For 16 crystals that contain gallium, the density, mean nearest-neighbour distance and elastic constant C12 were calculated with SevenNet-0+D3(BJ). The program used was SevenNet 0.13.0. The table below shows the results. Unlike the other columns, the mean atomic mass is fixed by the formula and needs no calculation.

```
crystal            density (g/cm³)  mean atomic mass (u)  mean nearest-neighbour distance (Å)  C12 (GPa)
ScGaCu2O4 (P-3m1)             5.33                    38                                 1.90       79.6
AlGa4N5 (R3m)                 5.53                    38                                 1.93      132.4
GaN (wurtzite)                6.03                    42                                 1.95      145.7
GaInO3 (R-3)                  6.78                    47                                 2.00      153.1
GaInN2 (P3m1)                 6.50                    53                                 2.00      113.9
ZnGaTlO4 (R3m)                7.62                    58                                 2.02      140.2
AlGa4P5 (R3m)                 3.79                    46                                 2.36       62.3
Ga2SeS (P-6m2)                4.54                    63                                 2.40       29.2
Ga8Se5S3 (P3m1)               4.61                    66                                 2.42       28.5
GaInS2 (P-6m2)                4.36                    62                                 2.44       34.5
AlGa4As5 (R3m)                4.94                    68                                 2.46       48.3
Ga7InSe7S (P3m1)              4.93                    74                                 2.47       28.6
Ga4Te2SeS (P3m1)              5.11                    81                                 2.48       25.6
GaInAs2 (R3m)                 5.40                    84                                 2.51       42.6
Al2GaInSe6 (R3)               5.40                    71                                 2.54       78.1
Ga4BiSb3 (P-4m2)              6.00                   107                                 2.66       32.6
```

The elastic constant C12 and the mean atomic mass tend to move in opposite directions: a higher elastic constant C12 usually goes with a lower mean atomic mass. GaInAs2 and Ga8Se5S3 do not follow this tendency. GaInAs2 has the higher elastic constant C12 (42.6 GPa against 28.5 GPa), but its mean atomic mass is higher (84 u against 66 u).